The table lists maximum zone-centre phonon frequency without LO shift, formation energy and volume per atom for 7 crystals of two elements, calculated with PET-MAD-S 1.6 in UPET 0.3.1. Mean atomic masses are taken from the formulas, not from the calculations.

| crystal | structure | mean atomic mass (u) | max. phonon at Γ, no LO shift (cm⁻¹) | formation energy (eV/atom) | volume per atom (Å³) |
|---|---|---|---|---|---|
| Zn2Cu3 | R-3m | 64 | 237.02 | -0.019 | 12.4 |
| RuAs2 | Pnnm | 84 | 309.35 | -0.438 | 16.9 |
| CuSn | NiAs type | 91 | 224.13 | 0.023 | 18.8 |
| NbRu | CsCl type | 97 | 177.00 | -0.248 | 15.9 |
| WMo3 | Immm | 118 | 224.69 | -0.004 | 15.9 |
| W3Mo4 | C2/m | 134 | 216.62 | -0.006 | 15.9 |
| AgBi2 | I4/mmm | 175 | 93.28 | 0.156 | 27.1 |

The maximum zone-centre phonon frequency without LO shift and the mean atomic mass largely run against each other: a higher maximum zone-centre phonon frequency without LO shift usually comes with a lower mean atomic mass. One exception is RuAs2 compared with Zn2Cu3: its maximum zone-centre phonon frequency without LO shift is higher (309.35 cm⁻¹ against 237.02 cm⁻¹), but its mean atomic mass is higher (84 u against 64 u).